For 17 crystals that contain titanium, the formation energy and mean nearest-neighbour distance given below were calculated with PBE using Quantum ESPRESSO. The mean atomic mass is not a calculated result but follows from the chemical formula.

| crystal | structure | mean atomic mass (u) | formation energy (eV/atom) | mean nearest-neighbour distance (Å) |
|---|---|---|---|---|
| YZrHfTi | Cm | 101.6 | 0.1332 | 3.040 |
| TiIr3Si3Ge | Pm | 97.7 | -0.5665 | 2.439 |
| TiAlRu2 | P4/mmm | 69.2 | -0.7289 | 2.631 |
| HfTiN2 | P-6m2 | 63.6 | -1.6275 | 2.192 |
| TiZnBi2O6 | Amm2 | 62.7 | -1.7717 | 1.937 |
| TiNbAl4Ru2 | P-4m2 | 56.4 | -0.4435 | 2.710 |
| BaTi2PbO6 | Pmm2 | 53.6 | -2.7106 | 2.022 |
| TiAl2Rh | R-3m | 51.2 | -0.4257 | 2.653 |
| BaSrTi2O6 | I4mm | 41.7 | -3.1135 | 2.076 |
| Ti3NbN4 | I4/mmm | 36.6 | -1.5656 | 2.130 |
| Sr2CaTi2O7 | I4mm | 35.3 | -3.0966 | 2.093 |
| CaTi2SnO6 | P4/mmm | 35.1 | -2.6378 | 2.108 |
| Na2TiCl6 | Fm-3m | 34.1 | -1.6579 | 2.594 |
| ZrTi3O8 | Cm | 30.2 | -3.1218 | 1.887 |
| Ti4C3N | R-3m | 30.2 | -1.1308 | 2.139 |
| TiSiO4 | C2 | 23.3 | -2.8955 | 1.705 |
| Mg2TiSiO6 | Cm | 22.1 | -2.7101 | 1.846 |

Crystals with a larger mean nearest-neighbour distance generally have a higher formation energy. BaSrTi2O6 departs from this: its mean nearest-neighbour distance is larger than that of Mg2TiSiO6 (2.076 Å against 1.846 Å), yet its formation energy is lower (-3.1135 eV/atom against -2.7101 eV/atom). The mean nearest-neighbour distance of Ti3NbN4 (2.130 Å) is close to that of Sr2CaTi2O7 (2.093 Å), while the formation energy is -1.5656 eV/atom and -3.0966 eV/atom respectively. The largest mean nearest-neighbour distance, 3.040 Å, belongs to YZrHfTi, the smallest, 1.705 Å, to TiSiO4.